Films with (110) faces: mean nearest-neighbour distance and surface energy

This table holds calculated mean nearest-neighbour distance and surface energy for 9 films with (110) faces. The calculations used MACE-MPA-0 and were run in MACE.

| crystal | crystal structure | film | mean nearest-neighbour distance (Å) | surface energy (J/m²) |
|---|---|---|---|---|
| Cs2SnI4Br2(110) | Imm2 | 6.9 Å | 3.035 | 0.0 |
| MgCdSe2(110) | I-42d | 6.4 Å | 2.562 | 0.4 |
| SrTe(110) | rock salt | 11.9 Å | 3.291 | 0.6 |
| LaSe(110) | rock salt | 17.0 Å | 3.011 | 0.8 |
| InFeCo2(110) | Heusler | 8.3 Å | 2.490 | 1.5 |
| BaB6(110) | Pm-3m | 9.0 Å | 1.907 | 1.9 |
| CuIr(110) | P4/mmm | 3.8 Å | 2.523 | 1.9 |
| Al2NiRu(110) | P4/mmm | 8.4 Å | 2.513 | 1.9 |
| Fe(110) | bcc | 10.0 Å | 2.462 | 2.3 |

For Fe(110) the surface energy is 2.3 J/m², the highest value here. For Cs2SnI4Br2(110) it is 0.0 J/m², the lowest value. A larger mean nearest-neighbour distance tends to go with a lower surface energy. This is a tendency, not a strict rule. An exception: CuIr(110) has a larger mean nearest-neighbour distance than InFeCo2(110) (2.523 Å against 2.490 Å), yet its surface energy of 1.9 J/m² is higher than the 1.5 J/m² of InFeCo2(110). With 2.562 Å and 2.523 Å, the mean nearest-neighbour distances of MgCdSe2(110) and CuIr(110) nearly match. Their surface energies, 0.4 J/m² and 1.9 J/m², do not.